# Results for crystals that contain manganese, maximum atomic spin moment and formation energy

This table covers 10 crystals that contain manganese. For each, the maximum atomic spin moment and formation energy were computed with PBE+U. VASP 6.6.1 was used.

| crystal | structure | max. spin moment of an atom (μB) | formation energy (eV/atom) |
|---|---|---|---|
| Mn4ZnFe3O12 | R-3 | 4.7 | -1.68 |
| Mn2Ni2OF6 | Fd-3m | 4.7 | -2.40 |
| CsRbMnF4 | Pna2_1 | 4.6 | -2.95 |
| MnGaFeO4 | Imma | 4.5 | -2.02 |
| NaMn3Ru4O12 | Im-3 | 4.2 | -1.67 |
| LiMn3Co4O12 | Im-3 | 3.9 | -1.52 |
| MnAu4WO6 | P-1 | 3.2 | -1.14 |
| K5MnF9 | Pmc2_1 | 3.0 | -2.91 |
| Ca2MnGe2O8 | P4bm | 2.9 | -2.35 |
| SrMnTlO4 | P2_12_12_1 | 1.9 | -1.98 |

At the top of the range in formation energy stands MnAu4WO6, with -1.14 eV/atom. At the bottom stands CsRbMnF4, with -2.95 eV/atom. For these crystals, the formation energy cannot be told from the maximum atomic spin moment. No clear relation is found.